For each of 17 aluminium-doped crystals that contain silicon, we calculated the density of states near the Fermi level, distance to the site's neighbours and substitution energy with PBEsol, using the unnamed plane-wave code.

```
crystal      crystal structure                      defect  DOS within 0.4 eV of the Fermi level (states/eV per atom)  mean distance to neighbours (Å)  substitution energy (eV)
ZrTiSi2Ge2                  C2  Al-doped, cell of 36 atoms                                                      0.377                             2.94                      0.41
Hf3Si2                  P4/mbm  Al-doped, cell of 30 atoms                                                      0.662                             2.76                      1.36
Ti3Ta2Si3                 Ama2  Al-doped, cell of 32 atoms                                                      0.742                             2.75                      1.28
Ti8Si7Ge                  Pmmm  Al-doped, cell of 32 atoms                                                      0.599                             2.74                      0.28
ZrTiSi2                 Pmc2_1  Al-doped, cell of 32 atoms                                                      0.385                             2.68                      1.03
W4Si5Ge3                  Amm2  Al-doped, cell of 24 atoms                                                      0.209                             2.67                     -0.51
W2MoSi4Ge2                  Cm  Al-doped, cell of 27 atoms                                                      0.197                             2.65                      0.20
Pd2Pt2Si3Ge                 Pm  Al-doped, cell of 32 atoms                                                      0.255                             2.62                     -0.97
TiTa2Si2                P4/mbm  Al-doped, cell of 30 atoms                                                      0.326                             2.62                      1.11
Pt2MoSi3                Pmc2_1  Al-doped, cell of 24 atoms                                                      0.200                             2.62                     -0.19
NiPt3Si4                    Pm  Al-doped, cell of 32 atoms                                                      0.270                             2.52                     -0.58
La2AuPt3Si4                 C2  Al-doped, cell of 30 atoms                                                      0.403                             2.50                     -0.15
CsEuSi4                   Pmmm  Al-doped, cell of 24 atoms                                                      1.417                             2.44                      0.61
CoPdSi                   P-62m  Al-doped, cell of 27 atoms                                                      0.809                             2.41                      0.99
Si5Ge5SnC                   Pm  Al-doped, cell of 24 atoms                                                      0.117                             2.39                     -0.97
Co3NiSi8                  C2/m  Al-doped, cell of 36 atoms                                                      0.293                             2.37                      0.16
Si2GeSnC2                 P3m1  Al-doped, cell of 36 atoms                                                      0.140                             1.96                      0.11
```

Where the substitution energy is higher, the density of states near the Fermi level is usually higher too. Al-doped W2MoSi4Ge2 goes against the trend when set beside Al-doped NiPt3Si4. Its substitution energy is higher, 0.20 eV against -0.58 eV, while its density of states near the Fermi level is lower, 0.197 states/eV per atom against 0.270 states/eV per atom. The density of states near the Fermi level ranges from 0.117 states/eV per atom for Al-doped Si5Ge5SnC to 1.417 states/eV per atom for Al-doped CsEuSi4. All defects considered here are neutral. Their energies refer to exchanging atoms with the pure elements.